## Computed formation energy and density of crystals that contain tantalum

For 11 crystals that contain tantalum, formation energy and density were calculated with PBEsol in the unnamed code. The table sums up what came out.

\begin{tabular}{lrrr}
\hline
crystal & structure & formation energy (eV/atom) & density (g/cm³) \\
\hline
Ta5Ge3 & P6\_3/mcm & -0.34 & 14.228 \\
Hf3Ta5C8 & R-3m & -0.84 & 14.021 \\
HfTaGe & I4/mmm & -0.62 & 13.371 \\
Hf2Ta3NbC6 & Pm & -0.81 & 12.993 \\
Ta2In3 & P4/m & 0.23 & 12.022 \\
Ta3WSi8 & C2 & -0.26 & 9.119 \\
KTaO2 & P6\_3/mmc & -2.17 & 8.471 \\
Ta2O5 & Cm & -2.85 & 8.246 \\
Sr3Ta2NbO9 & P-3m1 & -2.95 & 7.345 \\
TaNbAl6 & P4/mmm & -0.38 & 5.791 \\
TaVSe5 & Pm & -0.37 & 5.365 \\
\hline
\end{tabular}

Knowing the formation energy of a crystal here tells you little about its density. The highest formation energy in the table belongs to Ta2In3, at 0.23 eV/atom, and the lowest to Sr3Ta2NbO9, at -2.95 eV/atom.